# Point defects in crystals that contain zirconium, with calculated maximum shift of a host atom and maximum gap near the Fermi level

Below are 10 point defects in crystals that contain zirconium. For each, the table gives maximum shift of a host atom and maximum gap near the Fermi level as calculated with PBEsol in GPAW 26.7.0.

```
crystal	crystal structure	defect	max. shift of a host atom (Å)	max. gap near the Fermi level (eV)
Zr2HfS6	P-3m1	S interstitial, cell of 37 atoms	1.5	0.545
ZrTiS4	P2_1/m	Zr vacancy, cell of 23 atoms	1.3	0.614
ZrS2	–	Zr vacancy, sheet, cell of 35 atoms	0.8	1.057
ZrSnS4	Imma	Sn-on-S antisite (next to 2 Sn and 1 Zr), cell of 24 atoms	0.6	0.462
ZrTiO4	Pmc2_1	O vacancy (next to 1 Ti and 2 Zr), cell of 23 atoms	0.5	2.195
ZrTaS4	–	S-on-Ta antisite, sheet, cell of 36 atoms	0.2	0.308
ZrHf2GeO8	I-42m	O vacancy (3-fold site), cell of 23 atoms	0.1	2.324
ZrO2	P4_2/nmc	O vacancy, cell of 23 atoms	0.1	2.806
BaSrZrGeO6	F-43m	Sr-on-Ba antisite, cell of 40 atoms	0.0	4.061
ZrHfO4	P-4m2	Zr-on-Hf antisite, cell of 24 atoms	0.0	4.138
```

The Zr-on-Hf antisite in ZrHfO4 has the largest maximum gap near the Fermi level in the table, 4.138 eV. The S-on-Ta antisite in ZrTaS4 has the smallest maximum gap near the Fermi level, 0.308 eV. A larger maximum shift of a host atom mostly goes with a smaller maximum gap near the Fermi level in this table. An example that breaks the trend is the Zr vacancy in ZrTiS4, whose maximum shift of a host atom of 1.3 Å is larger than the 0.2 Å of the S-on-Ta antisite in ZrTaS4, but whose maximum gap near the Fermi level of 0.614 eV is larger than the 0.308 eV of the S-on-Ta antisite in ZrTaS4. Split the table by whether the crystals contain sulfur. The 5 that do have a mean maximum gap near the Fermi level of 0.597 eV. The others average 3.105 eV.